The table below lists the density and volume per atom of 17 crystals of space group P-6m2, calculated with PBEsol in GPAW.

| crystal | density (g/cm³) | volume per atom (Å³) |
|---|---|---|
| NiIr5 | 20.779 | 13.583 |
| VPt4Ge | 16.846 | 14.850 |
| Au3Pd3Sn2 | 13.941 | 17.086 |
| W2MoC3 | 13.508 | 10.237 |
| NbW2CN2 | 13.475 | 10.282 |
| Pd4PtGe | 12.920 | 14.853 |
| Pd8SiPb3 | 12.386 | 16.769 |
| Ta2AsP | 11.924 | 16.286 |
| ZrTaN2 | 11.322 | 11.007 |
| V6GePb | 8.398 | 14.471 |
| ZrCo6Si3Ge3 | 7.771 | 12.278 |
| Ni2SeS | 6.882 | 13.778 |
| ZnIn2SiO6 | 6.019 | 11.562 |
| TiMoSi2 | 5.699 | 14.568 |
| Ti4AlGaC2 | 4.797 | 13.508 |
| CsBa2AsBr2 | 4.464 | 39.817 |
| SrCaO2 | 4.392 | 15.095 |

The volume per atom ranged from 10.237 Å³ for W2MoC3 to 39.817 Å³ for CsBa2AsBr2. In this table, the volume per atom and the density showed no clear relation to each other. The density of a crystal equals its mean atomic mass divided by its volume per atom. In u and Å³, a factor of 1.6605 converts the result to g/cm³. The volume per atom hardly separated NiIr5 (13.583 Å³) from Ti4AlGaC2 (13.508 Å³). The density did: 20.779 g/cm³ for NiIr5, 4.797 g/cm³ for Ti4AlGaC2.